**The band gaps of crystals of space group R-3m that contain sulfur, as calculated**

Here are 8 crystals of space group R-3m that contain sulfur with their band gaps, calculated with PBE using Quantum ESPRESSO. The crystal structures were relaxed with PBEsol before these calculations. Unlike the other columns, the mean atomic mass is simply worked out from the formula.

\begin{tabular}{lrr}
\hline
crystal & mean atomic mass (u) & band gap (eV) \\
\hline
CrCuS2 & 44.9 & 0.74 \\
NaBiS2 & 74.0 & 1.49 \\
PbSnS2 & 97.5 & 0.00 \\
LiYS2 & 40.0 & 1.85 \\
Rh3Pb2S2 & 112.5 & 0.00 \\
Pb2TeS & 143.5 & 0.48 \\
AgBiS2 & 95.2 & 0.42 \\
Sn5Te2S3 & 94.5 & 0.00 \\
\hline
\end{tabular}

Taking the 3 crystals that contain lead, the mean band gap is 0.16 eV, against 0.90 eV for the rest. Broadly speaking, a crystal with a larger band gap has a lower mean atomic mass, but the pattern is not strict. Compare Pb2TeS with Sn5Te2S3. The band gap of Pb2TeS is larger (0.48 eV against 0.00 eV), and still its mean atomic mass of 143.5 u is higher than that of Sn5Te2S3, which is 94.5 u.